# Table of distance to the site's neighbours and change in volume per atom for point defects in crystals that contain sulfur

Calculations with SevenNet-0+D3(BJ) in SevenNet yield the distance to the site's neighbours and change in volume per atom of 6 point defects in crystals that contain sulfur, which the table collects.

| crystal | crystal structure | defect | mean distance to neighbours (Å) | change in volume (%) |
|---|---|---|---|---|
| Ga4TeSe2S | P3m1 | Si-doped, cell of 32 atoms | 2.5087 | −0.8 |
| Sn4SeS7 | Cm | 14.3% As | 2.7021 | −0.1 |
| Ga4In4Se7S | Pm | 25% Pb | 2.7555 | 4.0 |
| Zn2BeHg3S6 | Cm | 8.33% I | 2.8078 | 5.6 |
| WMoSe2S2 | P3m1 | Nb-doped, cell of 24 atoms | 2.5037 | 0.4 |
| Mo2Se3S | P3m1 | As-doped, cell of 24 atoms | 2.5269 | 1.1 |

With 2.8078 Å, Zn2BeHg3S6 with 8.33% I has the largest distance to the site's neighbours of all, while the distance to the site's neighbours of Nb-doped WMoSe2S2, 2.5037 Å, is the smallest in the table. Crystals with a larger distance to the site's neighbours tend to have a larger change in volume per atom as well, though not without exception. Si-doped Ga4TeSe2S and Nb-doped WMoSe2S2 go against this tendency: Si-doped Ga4TeSe2S has the larger distance to the site's neighbours of the two (2.5087 Å against 2.5037 Å), yet its change in volume per atom, −0.8 %, is smaller than that of Nb-doped WMoSe2S2, 0.4 %.